Crystals of three elements: densities

The densities of 18 crystals of three elements were obtained from PBE calculations run in VASP, and the results are tabulated here. No calculation was needed for the mean atomic mass, which followed from the formula.

| crystal | structure | density (g/cm³) | mean atomic mass (u) |
|---|---|---|---|
| ZrHf2Ge3 | P4mm | 8.088 | 111.02 |
| Er2AlAs3 | P-4m2 | 7.596 | 97.71 |
| YAuTe | P4/mmm | 6.712 | 137.83 |
| DyGe3P | P4mm | 6.417 | 82.27 |
| YNbN3 | P4/mbm | 5.952 | 44.77 |
| ZnBe2Te5 | I4/m | 5.902 | 90.18 |
| ZrTi2C3 | P-3m1 | 5.535 | 37.17 |
| RbPd4N3 | P4mm | 4.899 | 69.15 |
| RbTaAs2 | P6/mmm | 4.854 | 104.07 |
| BaCd3Se4 | P-4m2 | 4.843 | 98.81 |
| CaCr3Bi | Pm-3m | 4.453 | 81.01 |
| RuBrCl3 | cubic perovskite | 4.367 | 57.46 |
| Li4HgS3 | P3m1 | 3.755 | 40.57 |
| SiGe2C2 | Cmmm | 3.567 | 39.47 |
| Zn2CdSe3 | P4/mmm | 3.434 | 80.01 |
| Mg2TeS | R3m | 3.056 | 52.07 |
| ScAl2P3 | P4mm | 2.826 | 31.97 |
| CaSi2S2 | I4/mmm | 2.588 | 32.07 |

In most cases, a higher mean atomic mass went with a higher density. One counterexample was Zn2CdSe3, whose mean atomic mass of 80.01 u was higher than that of ZrTi2C3, at 37.17 u. Its density, 3.434 g/cm³, was nevertheless lower than the 5.535 g/cm³ found for ZrTi2C3. Although its atoms were heavier, Zn2CdSe3 was the less dense of the two, because they took up more room (38.7 Å³ per atom against 11.2 Å³ for ZrTi2C3). For Er2AlAs3 the mean atomic mass was 97.71 u and the density 7.596 g/cm³. For BaCd3Se4 the mean atomic mass was almost the same, 98.81 u, while the density was clearly different, 4.843 g/cm³.